This entry gives maximum zone-centre phonon frequency without LO shift, minimum optical phonon frequency and volume per atom for 20 crystals that contain germanium. The values come from SevenNet-l3i5 calculations in SevenNet.

\begin{tabular}{lrrrr}
\hline
crystal & structure & max. phonon at Γ, no LO shift (cm⁻¹) & min. optical phonon at Γ (cm⁻¹) & volume per atom (Å³) \\
\hline
MoGeH2O6 & R-3 & 1280.26 & -1538 & 8.43 \\
SiGe2SnO8 & Immm & 840.28 & -157 & 10.01 \\
HfSiGe2O8 & Pmmm & 881.37 & 83 & 10.17 \\
SiGeSn2O8 & Pmmm & 801.75 & 107 & 10.65 \\
ZnGe2O5 & Cmcm & 802.47 & 93 & 11.19 \\
HfGeO4 & Cmmm & 757.62 & 136 & 11.23 \\
MgHgGeSnO6 & R3 & 611.94 & 78 & 11.92 \\
Zn2WGeO6 & R3 & 816.93 & 52 & 12.50 \\
Sc2ZnGeN4 & P-6m2 & 519.10 & 44 & 12.61 \\
ZrCo6Si3Ge3 & P-6m2 & 424.55 & -37 & 12.65 \\
Ru2SiGe & P4/mmm & 254.81 & 57 & 13.29 \\
W3Si5Ge & Fmm2 & 464.94 & 67 & 14.00 \\
TiCr2Ge6 & C222 & 286.62 & 88 & 14.82 \\
TiNiGe & half-Heusler & 284.73 & 234 & 14.84 \\
Pd2SiGe & Pmma & 305.11 & -38 & 15.54 \\
NiPd2Pt2Ge & Pmmm & 253.00 & 73 & 16.60 \\
Si5Ge7 & P3m1 & 418.28 & 42 & 22.34 \\
Ge4Sn5Pb & R3m & 222.89 & 16 & 31.49 \\
Ge3Sn4Pb & P3m1 & 204.89 & 22 & 31.79 \\
Cs2GeSnI6 & P4/m & 125.90 & -110 & 46.11 \\
\hline
\end{tabular}

There is a tendency here. Crystals with a larger volume per atom usually have a lower maximum zone-centre phonon frequency without LO shift. Compare Si5Ge7 with Ru2SiGe. Si5Ge7 has the larger volume per atom (22.34 Å³ against 13.29 Å³), but its maximum zone-centre phonon frequency without LO shift is higher (418.28 cm⁻¹ against 254.81 cm⁻¹). For volume per atom, the top value is 46.11 Å³, for Cs2GeSnI6. The bottom value is 8.43 Å³, for MoGeH2O6.

The phonon frequencies are listed below. A negative entry marks an imaginary frequency, which shows that this form of the structure is not stable.